## Calculated surface energy and band gap of films that contain indium

For 14 films that contain indium, the surface energy and band gap were calculated with PBE, using Quantum ESPRESSO 7.5, and are collected in the table below.

```
crystal           crystal structure    film  surface energy (J/m²)  band gap (eV)
GaInN2(10-10)                  R-3m   4.6 Å                   1.24          0.000
La3ScIn2(10-10)               P-3m1   4.8 Å                   0.88          0.000
YSc2In2N5(010)                 Imm2   9.4 Å                   0.88          1.345
YInP2(11-20)                   R-3m   8.0 Å                   0.79          0.352
Al4In(110)                   I4/mmm   4.2 Å                   0.75          0.000
MgIn(110)                    P4/mmm   9.3 Å                   0.53          0.000
Ga2In3As5(100)                I-4m2   8.5 Å                   0.47          0.796
AlGaInAs3(11-20)               P3m1   4.2 Å                   0.43          1.706
In2Au(100)                   P4/nmm   3.5 Å                   0.42          0.000
KIn4(100)                    I4/mmm   9.9 Å                   0.39          0.000
In4Sn(010)                     C2/m   3.6 Å                   0.39          0.000
InSb(100)                     I-4m2   9.0 Å                   0.32          0.000
InHg3(100)                     Pmmn   5.7 Å                   0.19          0.000
GaInBiI(10-10)               P6_3mc  13.2 Å                   0.12          0.285
```

Of the crystals in the table, GaInN2(10-10) has the highest surface energy (1.24 J/m²) and GaInBiI(10-10) has the lowest surface energy (0.12 J/m²). No clear connection between the surface energy and the band gap can be read from this table.